**Calculated Young's modulus, elastic constant C33, density of states near the Fermi level and elastic constant C11 of crystals that contain niobium**

The following table holds calculated values. It gives the Young's modulus, elastic constant C33, density of states near the Fermi level and elastic constant C11 for 14 crystals that contain niobium. The calculations used PBE in GPAW 26.7.0.

\begin{tabular}{lrrrrr}
\hline
crystal & structure & Young's modulus (GPa) & C33 (GPa) & DOS within 0.2 eV of the Fermi level (states/eV per atom) & C11 (GPa) \\
\hline
Hf2TaNbC4 & P4/mmm & 497 & 617.90 & 0.28 & 541 \\
NbRe2 & I4/mmm & 344 & 456.18 & 0.80 & 456 \\
TaNbB2 & P4/mmm & 398 & 566.27 & 0.20 & 449 \\
NbMo2 & I4/mmm & 259 & 394.03 & 0.49 & 408 \\
NbCoRu2 & P4/mmm & 315 & 349.70 & 1.16 & 357 \\
Nb2SiC & P4/mmm & 280 & 439.30 & 0.53 & 344 \\
TaNbW2 & P4/mmm & 215 & 366.86 & 0.69 & 341 \\
Nb2Mo & I4/mmm & 160 & 304.44 & 0.88 & 330 \\
NbSiC2 & P-4m2 & 130 & 300.19 & 0.66 & 325 \\
TiNbAlC & P-6m2 & 279 & 278.39 & 0.36 & 316 \\
TaNbSi2 & P4/mmm & 170 & 374.85 & 0.65 & 242 \\
NbCu & P4/mmm & 145 & 226.56 & 0.87 & 233 \\
TaNbPC & P-6m2 & 126 & 502.45 & 0.52 & 229 \\
TaNbGe2 & P4/mmm & 153 & 350.32 & 0.70 & 225 \\
\hline
\end{tabular}

In most cases, the crystal with the higher Young's modulus also has the higher elastic constant C11. Nb2SiC and NbMo2 go against this tendency. The Young's modulus of Nb2SiC is higher, at 280 GPa against 259 GPa. Yet its elastic constant C11 is lower, at 344 GPa against 408 GPa. Among these crystals, the Young's modulus is highest for Hf2TaNbC4 (497 GPa). It is lowest for TaNbPC (126 GPa).

A calculated result does not prove that a crystal can be made. Some of these crystals exist only on paper.